### Formation energy and mean nearest-neighbour distance for crystals of space group P-6m2

This memo covers 20 crystals of space group P-6m2. Their formation energy and mean nearest-neighbour distance were calculated with MACE using MACE-MPA-0, and the results are tabulated below. Unlike the other columns, the mean atomic mass is fixed by the formula and not calculated.

| crystal | mean atomic mass (u) | formation energy (eV/atom) | mean nearest-neighbour distance (Å) |
|---|---|---|---|
| NaMg14V | 25.9 | 0.113 | 3.1118 |
| K6CO | 32.8 | 0.316 | 2.8850 |
| MgInAu2Sn | 130.4 | -0.334 | 2.8135 |
| Ti3Mn3Sn2 | 68.2 | -0.118 | 2.7515 |
| WMoSb2 | 130.8 | 0.482 | 2.7178 |
| In3Pd8Sn | 109.5 | -0.503 | 2.7130 |
| Sc2InP3 | 49.6 | -0.847 | 2.6768 |
| Ni4WMo3 | 88.3 | 0.148 | 2.6291 |
| InNi6Sn | 73.2 | -0.126 | 2.5559 |
| LaZnNi4 | 73.2 | -0.335 | 2.5438 |
| ScAl2P3 | 32.0 | -0.678 | 2.5408 |
| CoNiPd2Ge2 | 79.3 | -0.275 | 2.4949 |
| NaLiS2 | 23.5 | -0.841 | 2.4649 |
| CdGeAs4C2 | 63.6 | 0.816 | 2.4210 |
| Nb4P2O | 64.2 | -0.820 | 2.2670 |
| HfTa5N6 | 97.3 | -1.219 | 2.2136 |
| TaNb3N4 | 64.5 | -1.101 | 2.2115 |
| Nb2WCN2 | 68.3 | -0.532 | 2.1949 |
| CuScO2 | 35.1 | -2.169 | 2.1048 |
| AlGaIn2O6 | 42.2 | -2.151 | 1.9824 |

Crystals whose mean nearest-neighbour distance is larger mostly show a higher formation energy as well. Compare MgInAu2Sn with CdGeAs4C2: mean nearest-neighbour distance 2.8135 Å against 2.4210 Å, formation energy -0.334 eV/atom against 0.816 eV/atom. Here the larger mean nearest-neighbour distance comes with a lower formation energy, contrary to the tendency.